The table below lists the volume per atom and band gap of 13 crystals that contain calcium, all calculated with PBEsol in VASP 6.6.1.

```
crystal            volume per atom (Å³)  band gap (eV)
BaCaMg4Bi4 (P2/m)                  31.4          0.414
Ca3TiCoO6 (R-3c)                   11.7          0.000
Ca3CdI2N2 (Cmm2)                   27.8          0.504
CaAl2Te4 (P-42m)                   35.9          1.141
CaMgCl4 (P4/mmm)                   22.5          3.191
CaZrO3 (Cmcm)                      13.0          3.554
CaY2Se4 (P2/m)                     27.4          0.986
CaYbMg4 (P-6m2)                    27.4          0.000
CaTiO2F2 (R3m)                     11.1          2.790
SrCaCd4Bi4 (P2/m)                  30.7          0.000
CaCuAs (I4_1md)                    19.7          0.000
Ca2MgCdPd (Imm2)                   24.7          0.000
Ca3LaIn4 (I-4m2)                   28.0          0.000
```

Of the crystals in the table, CaAl2Te4 had the largest volume per atom, at 35.9 Å³, and CaTiO2F2 the smallest volume per atom, at 11.1 Å³. Comparing the band gap with the volume per atom gave no clear pattern for the crystals in the table.

It should be kept in mind that calculations of this kind do not establish that every crystal here can be made. Some are known only on paper.